Listed here are the maximum shift of a host atom, defect formation energy and outward shift of the neighbours of 6 point defects in crystals that contain scandium, as obtained from MACE-MPA-0 calculations run in MACE.

```json
[
  {"crystal": "YSc4N5", "crystal structure": "I4/m", "defect": "Y vacancy, cell of 39 atoms", "max. shift of a host atom (Å)": 0.1, "defect formation energy (eV)": 7.273, "mean outward shift of neighbours (Å)": 0.099},
  {"crystal": "ScInO3", "crystal structure": "P6_3/mmc", "defect": "Sc-on-In antisite, cell of 30 atoms", "max. shift of a host atom (Å)": 0.1, "defect formation energy (eV)": -4.558, "mean outward shift of neighbours (Å)": -0.053},
  {"crystal": "ScPt3", "crystal structure": "Cu3Au type", "defect": "Pt-on-Sc antisite, cell of 32 atoms", "max. shift of a host atom (Å)": 0.0, "defect formation energy (eV)": 0.150, "mean outward shift of neighbours (Å)": -0.008},
  {"crystal": "ScGaN2", "crystal structure": "R-3m", "defect": "N vacancy, cell of 27 atoms", "max. shift of a host atom (Å)": 0.1, "defect formation energy (eV)": 2.991, "mean outward shift of neighbours (Å)": 0.007},
  {"crystal": "LiScO2", "crystal structure": "I4_1/amd", "defect": "O vacancy, cell of 31 atoms", "max. shift of a host atom (Å)": 0.2, "defect formation energy (eV)": 6.987, "mean outward shift of neighbours (Å)": 0.098},
  {"crystal": "YSc2In2N5", "crystal structure": "C2/m", "defect": "In-on-Sc antisite, cell of 30 atoms", "max. shift of a host atom (Å)": 0.1, "defect formation energy (eV)": 4.368, "mean outward shift of neighbours (Å)": 0.052}
]
```

Of the crystals in the table, the Y vacancy in YSc4N5 has the largest outward shift of the neighbours (0.099 Å) and the Sc-on-In antisite in ScInO3 the smallest (-0.053 Å). The order of the crystals by outward shift of the neighbours is the same as their order by defect formation energy, without a single exception.

The defect energies refer to neutral defects, with atoms exchanged with the pure elements.